Computed values: minimum direct gaps of crystals of space group P3m1

Below are the minimum direct gaps of 15 crystals of space group P3m1. We calculated them with r2SCAN+rVV10, using VASP. The structures were relaxed beforehand with r2SCAN. The mean atomic mass is not a calculated result. It follows directly from the formula.

| crystal | mean atomic mass (u) | minimum direct gap (eV) |
|---|---|---|
| ZnCdO2 | 52 | 0.351 |
| Si3CO8 | 19 | 5.676 |
| ZrHfSnO6 | 54 | 3.579 |
| MgBeHgS3 | 55 | 1.643 |
| HfSi3C4 | 39 | 1.587 |
| Si3SnO8 | 28 | 3.838 |
| MgZn7Se2S6 | 52 | 2.116 |
| ZnCd2HgTe4 | 125 | 0.634 |
| Al5BN6 | 19 | 4.669 |
| Al2Ga6AsP7 | 48 | 1.688 |
| GaBN2 | 27 | 3.760 |
| AlBN2 | 16 | 5.647 |
| Al5GaAs3P3 | 44 | 1.962 |
| AlGa5Sb6 | 92 | 0.478 |
| ZrHfTiO6 | 46 | 2.367 |

Si3CO8 has the largest minimum direct gap in the table, at 5.676 eV. ZnCdO2 has the smallest minimum direct gap, at 0.351 eV. Crystals with a larger minimum direct gap tend to have a lower mean atomic mass. The rule is not strict. ZrHfSnO6 is an exception. Its minimum direct gap is larger than that of HfSi3C4 (3.579 eV against 1.587 eV). Yet its mean atomic mass is higher: 54 u against 39 u.